Crystals that contain tin and their net spin moment per atom and volume per atom

The table below covers 13 crystals that contain tin. The net spin moment per atom and volume per atom in it were calculated with PBE+U, using VASP 6.6.1. The mean atomic mass is set by the formula alone, and the calculations don't enter into it.

| crystal | structure | net moment per atom (μB) | volume per atom (Å³) | mean atomic mass (u) |
|---|---|---|---|---|
| MnFe3SnO7 | P6_3 | 0.0 | 12.1 | 37.76 |
| NbCrSnO6 | R3 | 0.1 | 13.7 | 39.96 |
| Eu4Si3GeSn2 | Amm2 | 0.0 | 26.0 | 100.21 |
| Mn6SnO8 | Immm | 1.2 | 15.4 | 38.42 |
| FeSnAs2O8 | C2/m | 0.3 | 13.3 | 37.70 |
| Sr2CoSn2O7 | P-42_1m | 0.0 | 17.2 | 48.63 |
| GdRh4Ge4Sn2 | I-42m | 0.0 | 19.2 | 99.71 |
| EuFe6Ge2Sn4 | P6/mmm | 0.4 | 16.6 | 85.16 |
| Eu2SnO4 | P4_2/ncm | 2.0 | 15.4 | 69.52 |
| NaEuSn | P6_3mc | 2.5 | 32.0 | 97.89 |
| Cr2SnO5 | Cmc2_1 | 0.8 | 13.5 | 37.84 |
| Gd2Co2Ni7Sn | Cmmm | 0.9 | 14.7 | 80.16 |
| MnSnBiO5 | C2/m | 0.2 | 15.3 | 57.83 |

If you sort by mean atomic mass, you'll see that the volume per atom mostly goes up along with it, so a higher mean atomic mass tends to come with a larger volume per atom. If you compare Gd2Co2Ni7Sn with Sr2CoSn2O7, it goes against the trend. Gd2Co2Ni7Sn has the higher mean atomic mass (80.16 u against 48.63 u), and still its volume per atom (14.7 Å³) is smaller than that of Sr2CoSn2O7 (17.2 Å³). Averaged over the 4 crystals that contain europium, the volume per atom is 22.5 Å³, while the others come to 14.9 Å³.